## Results for crystals that contain zirconium: effective hole masses

The table lists effective hole masses for 15 crystals that contain zirconium, calculated with PBEsol in CP2K. Structural relaxation was carried out in advance with PBE, and the values were calculated for those structures. The mean atomic mass depends only on the formula of a crystal and is therefore not part of the calculated results.

\begin{tabular}{lrrr}
\hline
crystal & structure & hole mass (mₑ) & mean atomic mass (u) \\
\hline
ZrHfSn2Pb4O12 & Amm2 & 0.616 & 76 \\
PbZrO3 & I4/mcm & 0.728 & 69 \\
PbZrO3 & I4/m & 1.124 & 69 \\
ZrTiPb2O6 & I4/m & 0.635 & 65 \\
ZrTiPb2O6 & P4/mmm & 0.433 & 65 \\
ZrTi2Pb3O9 & Cmm2 & 0.539 & 64 \\
Zr3HfS8 & Amm2 & 0.362 & 59 \\
Zr5SnN8 & R-3m & 0.593 & 49 \\
Zr2Sn3O10 & Cmmm & 1.867 & 47 \\
SrZrO3 & I4/mcm & 2.242 & 45 \\
ScZr2TaO8 & I-4 & 1.699 & 45 \\
ScZrTiTaO8 & I-4 & 1.664 & 41 \\
ZrHfSi2O8 & Pm & 2.508 & 38 \\
ZrTiSiSnO8 & I-4m2 & 3.553 & 34 \\
Zr2TiSiO8 & Cmmm & 1.955 & 32 \\
\hline
\end{tabular}

As a rule, though not without exceptions, the mean atomic mass is lower for crystals whose effective hole mass is larger. A departure from this pattern is seen for PbZrO3 (I4/mcm) and Zr3HfS8. Their effective hole masses are 0.728 mₑ and 0.362 mₑ, so PbZrO3 (I4/mcm) has the larger effective hole mass, but the mean atomic masses are 69 u and 59 u, so the mean atomic mass of PbZrO3 (I4/mcm) is higher. The 3 crystals that contain silicon have a mean effective hole mass of 2.672 mₑ, compared with 1.042 mₑ for the others.